## Band gaps of crystals of space group P-4m2 that contain oxygen

For 10 crystals of space group P-4m2 that contain oxygen I calculated the band gaps with r2SCAN in the unnamed plane-wave code. The results are in the table that follows. The crystal structures were relaxed beforehand with PBE. The mean atomic mass in the table is not a calculated result. It follows directly from the chemical formula.

```
crystal,band gap (eV),mean atomic mass (u)
Hf3SnO8,3.0,65.2
LaTaO4,2.4,64.0
Hf3NbO8,0.0,63.0
ZrHf3O8,4.9,62.9
Hf3VO8,0.0,59.5
Hf3TiO8,2.7,59.3
YTaO4,2.8,55.6
TaVO4,0.9,49.3
TiTaO4,0.0,48.8
TaAlO4,3.4,45.3
```

With values of 63.0 u and 62.9 u, Hf3NbO8 and ZrHf3O8 are almost equal in mean atomic mass, yet their band gap differs clearly: 0.0 eV against 4.9 eV. Comparing band gap with mean atomic mass across these crystals gives no recognisable trend.